Crystals that contain lutetium: volumes per atom

This table covers 13 crystals that contain lutetium. It shows volumes per atom. These were computed with PBE, using VASP. The mean atomic mass is not a calculated result. It follows from the formula.

```
crystal       structure  volume per atom (Å³)  mean atomic mass (u)
LuTiSO2          P4/mmm                  14.4                    57
RbLuO2             R-3m                  16.8                    73
GdLuIn2         Heusler                  26.5                   140
LuZn6Ni6         P6/mmm                  13.5                    71
Lu3Fe11C4        P6/mmm                  11.6                    66
Lu5Cr2Al2In2       Pbam                  22.4                   115
LuBi          rock salt                  30.2                   192
LuFeB4             Pbam                   9.1                    46
LuZr              P-3m1                  25.9                   133
LuYIr6B2C2        P-6m2                  13.3                   122
LuAl3O6              R3                   9.8                    35
Lu6CdAu            Pm-3                  25.9                   170
LuYIr6B4         P6/mmm                  13.5                   122
```

Compare volume per atom and mean atomic mass. In most cases, the crystal with the larger volume per atom also has the higher mean atomic mass. LuTiSO2 and LuYIr6B2C2 are one exception. The volume per atom of LuTiSO2 is larger (14.4 Å³ against 13.3 Å³). But its mean atomic mass is lower (57 u against 122 u).